Table of outward shift of the neighbours and maximum shift of a host atom for point defects in crystals that contain scandium

This table covers 8 point defects in crystals that contain scandium. For each crystal it gives outward shift of the neighbours and maximum shift of a host atom, as calculated with PBE+D3(BJ) in VASP.

\begin{tabular}{lrrrr}
\hline
crystal & crystal structure & defect & mean outward shift of neighbours (Å) & max. shift of a host atom (Å) \\
\hline
ScNbSe2S2 & P3m1 & S-on-Se antisite (next to 3 Sc), cell of 24 atoms & -0.04 & 0.066 \\
ScBi2SbTe6 & R3m & Bi-on-Te antisite (site 1 of 6), cell of 30 atoms & -0.08 & 0.088 \\
Sc3Se3N & P-62m & Sc-on-Se antisite, cell of 28 atoms & 0.14 & 2.019 \\
ScSbTe2Se & R3m & Se vacancy, cell of 34 atoms & 0.14 & 0.139 \\
Sc2Te3 & R-3m & Te vacancy (3-fold site), cell of 34 atoms & 0.21 & 0.210 \\
ScSb3Te6 & R3m & Te vacancy (site 3 of 6), cell of 29 atoms & 0.29 & 0.320 \\
Sc2TeSe2 & R3m & Se vacancy (3-fold site), −1\% biaxial strain in the (0001) plane, cell of 34 atoms & 0.17 & 0.177 \\
LiScS2 & P3m1 & Li vacancy (3-fold site), cell of 35 atoms & -0.12 & 0.133 \\
\hline
\end{tabular}

The table shows a tendency. As the maximum shift of a host atom grows, the outward shift of the neighbours mostly grows as well. Compare the Sc-on-Se antisite in Sc3Se3N with the Te vacancy in Sc2Te3. The maximum shift of a host atom of the Sc-on-Se antisite in Sc3Se3N is larger: 2.019 Å against 0.210 Å. The outward shift of the neighbours of the Sc-on-Se antisite in Sc3Se3N is smaller: 0.14 Å against 0.21 Å. The comparison of the Li vacancy in LiScS2 with the S-on-Se antisite in ScNbSe2S2 gives one more exception. The maximum shift of a host atom is 0.133 Å for the Li vacancy in LiScS2 and 0.066 Å for the S-on-Se antisite in ScNbSe2S2, so the Li vacancy in LiScS2 has the larger value. The outward shift of the neighbours is -0.12 Å for the Li vacancy in LiScS2 and -0.04 Å for the S-on-Se antisite in ScNbSe2S2, which makes it smaller for the Li vacancy in LiScS2.